**Volume per atom and density across crystals with the zinc-blende structure**

Calculated volume per atom and density for 11 crystals with the zinc-blende structure. Method: SevenNet-0+D3(BJ). Code: SevenNet. The mean atomic mass column comes from the formula, not from the calculations.

```
crystal  volume per atom (Å³)  mean atomic mass (u)  density (g/cm³)
AlN                     10.44                    20            3.261
ZnS                     19.52                    49            4.146
LiI                     30.79                    67            3.609
BeTe                    21.82                    68            5.199
ZnSe                    22.74                    72            5.271
AlSb                    29.18                    74            4.233
InAs                    28.43                    95            5.542
CuI                     26.44                    95            5.981
HgSe                    29.59                   140            7.844
AuI                     32.88                   162            8.178
HgTe                    35.27                   164            7.727
```

Volume per atom runs from 10.44 Å³ for AlN up to 35.27 Å³ for HgTe. Volume per atom and mean atomic mass tend to rise together here. There are exceptions. LiI is an exception with respect to CuI. Its volume per atom is larger (30.79 Å³ against 26.44 Å³), but its mean atomic mass is lower (67 u against 95 u). AlSb and HgSe have nearly the same volume per atom (29.18 Å³ and 29.59 Å³). Their mean atomic masses differ clearly: 74 u and 140 u.